The following table holds calculated values. It gives the mean nearest-neighbour distances for 9 crystals of space group C2/m. The calculations used PBEsol in VASP. The mean atomic mass is not a result of the calculations. It follows from the formula of each crystal.

| crystal | mean nearest-neighbour distance (Å) | mean atomic mass (u) |
|---|---|---|
| Ta2W2Mo3 | 2.7317 | 145.35 |
| Ag2BiAsS4 | 2.6612 | 78.49 |
| Ti2Ta2Nb2C3 | 2.1250 | 75.50 |
| CoNiRu | 2.4441 | 72.90 |
| SrAg2SnS4 | 2.6605 | 68.79 |
| CaMg2Hg3O6 | 2.0368 | 65.54 |
| Cd2HgF6 | 2.3399 | 59.93 |
| Y6ScAlN8 | 2.3372 | 44.84 |
| B2SbN3 | 1.5590 | 30.90 |

No crystal in the table has a mean nearest-neighbour distance above that of Ta2W2Mo3, which is 2.7317 Å. None has a mean nearest-neighbour distance below that of B2SbN3, which is 1.5590 Å. The table shows a tendency. The mean nearest-neighbour distance mostly grows with the mean atomic mass. Ti2Ta2Nb2C3 and SrAg2SnS4 form an exception. Ti2Ta2Nb2C3 has the higher mean atomic mass of the two, with 75.50 u against 68.79 u. Its mean nearest-neighbour distance, however, is smaller, with 2.1250 Å against 2.6605 Å. Not every crystal here has necessarily been made. The calculations cannot tell us which ones can be. Some exist only on paper.